I ran r2SCAN calculations in the unnamed plane-wave code for 15 crystals that contain scandium, and the table collects the resulting Fermi velocity and volume per atom. The mean atomic mass in the table follows from the formula alone, not from any calculation.

| crystal | mean atomic mass (u) | mean Fermi velocity (×10⁵ m/s) | volume per atom (Å³) |
|---|---|---|---|
| La3Sc (Imm2) | 115.42 | 1.934 | 34.376 |
| ScBi (rock salt) | 126.97 | 6.265 | 27.135 |
| ScAl (CsCl type) | 35.97 | 5.032 | 19.128 |
| Sc2InCo (P4/mmm) | 65.92 | 4.690 | 19.080 |
| Sc2AlGa (P4/mmm) | 46.65 | 4.301 | 18.905 |
| LiScAuSn (F-43m) | 91.89 | 4.458 | 18.488 |
| ScCd2Ru (Heusler) | 92.71 | 3.385 | 18.194 |
| ScSi (Cmcm) | 36.52 | 4.627 | 18.082 |
| Sc2C (CdI2 type) | 33.97 | 2.226 | 18.036 |
| LiSc2Rh (Heusler) | 49.94 | 4.128 | 17.516 |
| Sc2GaCo (P4/mmm) | 54.64 | 4.406 | 17.263 |
| Sc2PtIr (P4/mmm) | 119.30 | 6.590 | 17.130 |
| ScPt3 (Cu3Au type) | 157.55 | 4.049 | 15.738 |
| ScCu3 (I4/mmm) | 58.90 | 5.423 | 13.876 |
| ScVN2 (R-3m) | 30.98 | 3.452 | 9.761 |

Knowing the mean atomic mass of a crystal in this table does not help much in guessing its Fermi velocity. Sc2PtIr has the highest Fermi velocity here (6.590 ×10⁵ m/s), while La3Sc sits at the other end with 1.934 ×10⁵ m/s.